## Comparison of minimum direct gaps across crystals that contain sulfur

The table lists the minimum direct gaps of 8 crystals that contain sulfur, calculated with HISS+SOC in the unnamed plane-wave code. Relaxation of the structures was done separately, with r2SCAN+D3(BJ), before the present calculations. The mean atomic mass follows directly from each formula and is not a calculated quantity.

| crystal | structure | mean atomic mass (u) | minimum direct gap (eV) |
|---|---|---|---|
| HfSnS4 | P-3m1 | 70.9 | 2.872 |
| ZrHfS4 | P-3m1 | 66.3 | 2.788 |
| HfTiS4 | P-3m1 | 59.1 | 1.493 |
| ZrS3 | P2_1/m | 46.9 | 2.454 |
| C4S3Br4 | P-1 | 42.2 | 3.008 |
| C4S3Cl4 | P-1 | 26.0 | 3.621 |
| SO2 | Aea2 | 21.4 | 5.676 |
| C4S3F4 | P-1 | 20.0 | 4.224 |

Crystals with a larger minimum direct gap tend to have a lower mean atomic mass. HfSnS4 and HfTiS4 depart from this. HfSnS4 has the larger minimum direct gap (2.872 eV against 1.493 eV), yet its mean atomic mass is higher (70.9 u against 59.1 u).

Crystals that contain hafnium, 3 in number, show a mean minimum direct gap of 2.384 eV, while the others show 3.797 eV. The minimum direct gap ranges from 1.493 eV for HfTiS4 to 5.676 eV for SO2.